## A table of crystals that contain tungsten and their bulk modulus, elastic constant C44 and transverse speed of sound

Here are 13 crystals that contain tungsten with their bulk modulus, elastic constant C44 and transverse speed of sound. None of these numbers were measured. They come from PET-OMat-S calculations run in UPET.

```
crystal           bulk modulus (GPa)  C44 (GPa)  transverse speed of sound (km/s)
Ir7W (Fm-3m)                  344.54     246.17                               3.1
RhW (P4/mmm)                  286.49     181.81                               3.0
Ta4WN5 (P-6m2)                342.64     169.68                               3.7
CoW7 (Im-3m)                  274.10     144.95                               2.6
HfCrWN3 (P3m1)                249.71     140.73                               2.8
HfTaWC3 (I4mm)                290.84     139.32                               3.5
WSiN2 (P3m1)                  278.21     135.15                               4.1
MgPt2W (P4/mmm)               169.59     101.80                               2.4
WO3 (P6/mmm)                  169.33      58.13                               4.2
TiW2 (I4/mmm)                 205.60      49.13                               2.0
Ta2W3MoN6 (P3m1)              263.74      40.98                               2.1
VW3N4 (P3m1)                  279.85      32.42                               2.2
CaWO4 (I4_1/a)                 73.37      22.18                               1.7
```

There is a clear trend. A higher elastic constant C44 tends to come with a higher bulk modulus. A few crystals may break it. HfCrWN3 and VW3N4 go against the trend. The elastic constant C44 is 140.73 GPa for HfCrWN3 and 32.42 GPa for VW3N4. But the bulk modulus is 249.71 GPa for HfCrWN3 and 279.85 GPa for VW3N4, so it is lower for HfCrWN3. At the top for elastic constant C44 stands Ir7W, with 246.17 GPa. At the bottom stands CaWO4, with 22.18 GPa.